This table presents the mean nearest-neighbour distance and density of 10 crystals of space group P2_1/m. The values were computed with SevenNet-0+D3(BJ) using SevenNet 0.13.0. The column for mean atomic mass follows from the formula of each crystal and does not depend on the calculations.

```
crystal    mean nearest-neighbour distance (Å)  mean atomic mass (u)  density (g/cm³)
TiS3                                      2.23                 36.01            3.422
ZrS3                                      2.34                 46.85            3.889
SbAsO4                                    1.77                 43.45            4.849
HfTiN2Cl2                                 2.18                 54.21            5.056
MgZn2O3                                   2.12                 33.84            5.764
BiSbS3                                    2.63                 85.38            5.835
HfS3                                      2.33                 68.67            5.848
YInN2                                     2.34                 57.94            7.058
ZrHfO4                                    2.07                 55.62            8.219
HfSnO4                                    2.05                 60.20            8.539
```

The extremes of the density in this set are HfSnO4, at 8.539 g/cm³, and TiS3, at 3.422 g/cm³, the former being the highest and the latter the lowest. A higher density is usually accompanied by a higher mean atomic mass in this table.

Not every crystal fits. MgZn2O3 has a higher density than ZrS3 (5.764 g/cm³ against 3.889 g/cm³), but a lower mean atomic mass (33.84 u against 46.85 u). ZrS3 has heavier atoms than MgZn2O3 yet is less dense. The larger volume per atom, 20.006 Å³ against 9.749 Å³, accounts for this. ZrHfO4 and BiSbS3 also run against the tendency: the density is higher for ZrHfO4, at 8.219 g/cm³ compared with 5.835 g/cm³, while the mean atomic mass of ZrHfO4, 55.62 u, is lower than that of BiSbS3, 85.38 u. Although its atoms are heavier, BiSbS3 is the less dense of the two because they take up more room, with a volume per atom of 24.299 Å³ against 11.236 Å³ for ZrHfO4. With densities of 5.764 g/cm³ and 5.848 g/cm³, MgZn2O3 and HfS3 are almost alike in this respect, whereas their mean atomic masses, 33.84 u and 68.67 u, are clearly apart. Replacing one element by its heavier congeners gives TiS3 3.422 g/cm³, ZrS3 3.889 g/cm³, HfS3 5.848 g/cm³, and the density increases each time.